The table lists the density, minimum optical phonon frequency and maximum zone-centre phonon frequency without LO shift of 7 crystals that contain selenium, calculated with MACE-MPA-0+D3(BJ) in MACE. Values of the mean atomic mass were not calculated but follow from the composition stated in the formula.

| crystal | structure | density (g/cm³) | mean atomic mass (u) | min. optical phonon at Γ (cm⁻¹) | max. phonon at Γ, no LO shift (cm⁻¹) |
|---|---|---|---|---|---|
| ZnCdSeS | R3m | 4.989 | 72.2 | 45.7 | 293.1 |
| In4Te2SeS | Pm | 5.306 | 103.2 | 37.4 | 254.9 |
| NaLiNb2Se6 | R3 | 5.040 | 69.0 | 30.8 | 284.8 |
| Ca4TeSe3 | Cm | 2.928 | 65.6 | 28.2 | 210.4 |
| Bi2Sb2Te5Se | R3m | 7.191 | 137.8 | 22.5 | 182.2 |
| Mo2TeSeS2 | P3m1 | 6.452 | 77.1 | 20.0 | 422.2 |
| Ta2InBiSe8 | P2 | 7.373 | 109.8 | -26.4 | 195.6 |

The density tends to fall as the minimum optical phonon frequency rises across the table. In4Te2SeS and Ca4TeSe3 are one exception. In4Te2SeS has the higher minimum optical phonon frequency of the two, 37.4 cm⁻¹ compared with 28.2 cm⁻¹, while its density, 5.306 g/cm³, is higher than that of Ca4TeSe3, 2.928 g/cm³.

The minimum optical phonon frequency is highest for ZnCdSeS, at 45.7 cm⁻¹, and lowest for Ta2InBiSe8, at -26.4 cm⁻¹. Averaged over the 3 crystals that contain sulfur, the minimum optical phonon frequency is 34.4 cm⁻¹. Over the other crystals it is 13.8 cm⁻¹. The phonon frequencies in the table include negative values, which stand for imaginary frequencies. The structure is accordingly not stable in this form.